Table of density, mean nearest-neighbour distance, formation energy and Fermi velocity, calculated with PBE in VASP, covering 8 crystals that contain indium.

| crystal | structure | density (g/cm³) | mean nearest-neighbour distance (Å) | formation energy (eV/atom) | mean Fermi velocity (×10⁵ m/s) |
|---|---|---|---|---|---|
| InPb | R-3m | 8.92 | 3.47 | 0.00 | 11.48 |
| InAuSn | I4mm | 10.01 | 3.03 | -0.07 | 9.46 |
| GaInAs2 | R-3m | 6.41 | 2.75 | -0.03 | 7.52 |
| In2CO | R-3m | 7.63 | 2.38 | 0.08 | 4.83 |
| In2CoNi | P4/mmm | 9.25 | 2.73 | 0.02 | 4.48 |
| KInRh | half-Heusler | 5.35 | 2.96 | 0.36 | 4.33 |
| GaInBiAs | P3m1 | 6.16 | 2.69 | -0.02 | 3.22 |
| Sr2NdIn | Heusler | 4.75 | 3.67 | -0.04 | 1.06 |

- Of all entries, InAuSn shows the highest density (10.01 g/cm³) and Sr2NdIn the lowest (4.75 g/cm³).
- Most crystals with a higher Fermi velocity have a higher density too, but the trend is not strict.
- Against the trend, GaInAs2 has a density of 6.41 g/cm³, lower than the 9.25 g/cm³ of In2CoNi, even though its Fermi velocity of 7.52 ×10⁵ m/s is higher than the 4.48 ×10⁵ m/s of In2CoNi.

With PBE, expect slightly oversized volumes and hence slightly low densities.